# How crystals of space group R32 differ in degree of spin polarisation near the Fermi level, maximum atomic spin moment and volume per atom

Here are 8 crystals of space group R32, with their degree of spin polarisation near the Fermi level, maximum atomic spin moment and volume per atom as calculated with PBEsol using the unnamed code.

| crystal | degree of spin polarisation (%) | max. spin moment of an atom (μB) | volume per atom (Å³) |
|---|---|---|---|
| TiAl5 | 5.44 | 0.2 | 15.982 |
| SrHfTi2O6 | 29.24 | 0.3 | 11.418 |
| BaLaFe2O6 | 46.54 | 2.6 | 11.381 |
| CuSnO3 | 96.69 | 0.6 | 11.246 |
| LaFe2PbO6 | 51.56 | 2.5 | 11.120 |
| SrLaFe2O6 | 51.35 | 2.5 | 10.951 |
| LaLuFe2O6 | 67.73 | 2.4 | 10.744 |
| SrHfFe2O6 | 77.21 | 2.4 | 10.562 |

Looking at volume per atom alone, TiAl5 leads with 15.982 Å³, and SrHfFe2O6 trails with 10.562 Å³. Where the volume per atom is larger, the degree of spin polarisation near the Fermi level is mostly lower. Not every pair fits. With a volume per atom of 11.246 Å³, CuSnO3 is ahead of SrLaFe2O6 at 10.951 Å³, but its degree of spin polarisation near the Fermi level of 96.69 % is higher than the 51.35 % of SrLaFe2O6.